The table below gives the calculated shear modulus, Poisson's ratio and minimum optical phonon frequency of 13 crystals of three elements, obtained with PBEsol in VASP 6.6.1.

<table>
<tr><th>crystal</th><th>structure</th><th>shear modulus (GPa)</th><th>Poisson's ratio</th><th>min. optical phonon at Γ (cm⁻¹)</th></tr>
<tr><td>Al6TeO12</td><td>R-3</td><td>117</td><td>0.2767</td><td>228</td></tr>
<tr><td>B4AsP3</td><td>Amm2</td><td>153</td><td>0.1406</td><td>169</td></tr>
<tr><td>ZrTa2C3</td><td>I4/mmm</td><td>213</td><td>0.2180</td><td>138</td></tr>
<tr><td>Si5PbN8</td><td>R-3m</td><td>189</td><td>0.1999</td><td>123</td></tr>
<tr><td>LuInN2</td><td>I4_1/amd</td><td>109</td><td>0.2476</td><td>118</td></tr>
<tr><td>LuOF</td><td>R-3m</td><td>69</td><td>0.3059</td><td>98</td></tr>
<tr><td>SrHgO2</td><td>R-3m</td><td>14</td><td>0.3929</td><td>92</td></tr>
<tr><td>Mg3PCl3</td><td>Pm-3m</td><td>38</td><td>0.2288</td><td>87</td></tr>
<tr><td>InCu4Ag</td><td>F-43m</td><td>43</td><td>0.3518</td><td>86</td></tr>
<tr><td>Mg2TeSe</td><td>P-4m2</td><td>13</td><td>0.3579</td><td>63</td></tr>
<tr><td>Hf3SnO8</td><td>Immm</td><td>101</td><td>0.2998</td><td>58</td></tr>
<tr><td>Na2CdSe2</td><td>Ibam</td><td>10</td><td>0.3284</td><td>44</td></tr>
<tr><td>Sr3PN</td><td>Pm-3m</td><td>43</td><td>0.1862</td><td>42</td></tr>
</table>

Al6TeO12 has the highest minimum optical phonon frequency in the table (228 cm⁻¹), and Sr3PN the lowest minimum optical phonon frequency (42 cm⁻¹). Crystals with a higher minimum optical phonon frequency tend to have a higher shear modulus as well. The tendency does not hold for SrHgO2 against Hf3SnO8: the minimum optical phonon frequency is higher for SrHgO2 (92 cm⁻¹ against 58 cm⁻¹), whereas its shear modulus is lower (14 GPa against 101 GPa).